Crystals that contain hafnium: bulk modulus, minimum optical phonon frequency, density and shear modulus

The table lists bulk modulus, minimum optical phonon frequency, density and shear modulus for 11 crystals that contain hafnium, calculated with PET-OMat-S in UPET.

| crystal | structure | bulk modulus (GPa) | min. optical phonon at Γ (cm⁻¹) | density (g/cm³) | shear modulus (GPa) |
|---|---|---|---|---|---|
| ZrHfTi2N4 | P4/mmm | 258 | 111.87 | 8.023 | 137.90 |
| Hf2RuWN4 | Pmmm | 263 | -133.92 | 13.323 | 112.77 |
| HfNbVIrO8 | Pmmm | 213 | -103.36 | 7.552 | 85.74 |
| Hf3WO8 | C222 | 184 | 106.84 | 8.332 | 40.76 |
| HfTiNb2O8 | Pmmm | 211 | -138.03 | 6.194 | 79.87 |
| Hf4TeSe2S5 | Cm | 42 | 45.41 | 6.382 | 25.52 |
| Hf3RuN2 | Cc | 189 | 87.29 | 12.956 | 97.17 |
| HfMo2N3 | C2/m | 294 | 116.79 | 10.660 | 175.66 |
| HfTa2C3 | I4/mmm | 283 | 135.30 | 13.744 | 188.74 |
| Hf3MoN2 | Cc | 202 | 97.09 | 12.647 | 103.86 |
| Hf2Nb3N5 | R-3m | 271 | 74.01 | 10.366 | 98.23 |

The density is highest for HfTa2C3, at 13.744 g/cm³, and lowest for HfTiNb2O8, at 6.194 g/cm³. Crystals with a higher density mostly have a higher shear modulus as well. The trend fails for Hf3RuN2 against ZrHfTi2N4. Density: 12.956 g/cm³ and 8.023 g/cm³. Shear modulus: 97.17 GPa and 137.90 GPa. So Hf3RuN2 has the higher density, yet its shear modulus is lower. Mean density: 7.359 g/cm³ for the 3 crystals that contain oxygen, 11.013 g/cm³ for the rest.

Where the table shows a negative frequency, the mode is imaginary. The structure in this form is then not stable.